**Computed density and band gap, crystals of space group P6_3mc**

This table gives calculated density and band gap of 10 crystals of space group P6_3mc. The calculations were done with PBE in VASP.

| crystal | density (g/cm³) | band gap (eV) |
|---|---|---|
| TaAgS2 | 7.991 | 0.00 |
| ReBC | 13.195 | 0.00 |
| CoAgO2 | 7.506 | 0.00 |
| WSiC2 | 8.310 | 0.00 |
| CdZnS2 | 4.349 | 1.29 |
| VSiC2 | 3.849 | 0.00 |
| Al3GaP4 | 2.731 | 1.49 |
| La7Pd3 | 6.935 | 0.00 |
| SnSiO4 | 2.559 | 2.77 |
| OsBC | 13.262 | 0.00 |

Band gap and density mostly change in opposite directions, with larger band gaps going along with lower densities. The trend does not always hold. CdZnS2 has a larger band gap than VSiC2 (1.29 eV against 0.00 eV), yet its density is higher: 4.349 g/cm³ compared with 3.849 g/cm³. Averaged over the 4 crystals that contain carbon, the density is 9.654 g/cm³. For the remaining crystals it is 5.345 g/cm³. OsBC has the highest density in the table (13.262 g/cm³), and SnSiO4 has the lowest density (2.559 g/cm³).